Mean nearest-neighbour distance, band gap and density, computed for crystals that contain sulfur

This table contains 10 crystals that contain sulfur with their mean nearest-neighbour distance, band gap and density, calculated with revPBE in GPAW. The column for mean atomic mass is computed from the formula alone.

\begin{tabular}{lrrrr}
\hline
crystal & mean nearest-neighbour distance (Å) & mean atomic mass (u) & band gap (eV) & density (g/cm³) \\
\hline
Mg3SO2 (P-3m1) & 2.28 & 22.8 & 0.6 & 3.0 \\
MgSnS2 (P4/mmm) & 2.81 & 51.8 & 0.0 & 3.9 \\
CdZnS2 (P-4m2) & 2.44 & 60.5 & 1.4 & 4.3 \\
ZrS (NiAs type) & 2.65 & 61.6 & 0.0 & 5.7 \\
Ge2Se3S (C2) & 2.34 & 69.0 & 1.9 & 3.8 \\
Cd2SeS (P-4m2) & 2.62 & 84.0 & 0.8 & 4.9 \\
Hf3AsPS3 (P-6) & 2.59 & 92.2 & 0.0 & 7.5 \\
MgPb2SeS2 (Immm) & 2.85 & 97.0 & 0.7 & 6.3 \\
Pb2SeS (P4/mmm) & 3.08 & 131.4 & 0.4 & 7.5 \\
Pb4TeSe2S (I4/mmm) & 3.08 & 143.3 & 0.4 & 7.6 \\
\hline
\end{tabular}

In most cases, the higher the density, the larger the mean nearest-neighbour distance. One exception: density is 7.5 g/cm³ for Hf3AsPS3 and 3.9 g/cm³ for MgSnS2, while mean nearest-neighbour distance is 2.59 Å for Hf3AsPS3 and 2.81 Å for MgSnS2, so the mean nearest-neighbour distance of Hf3AsPS3 is smaller despite its higher density. Densities from revPBE are usually slightly too low, because its volumes are slightly larger than measured.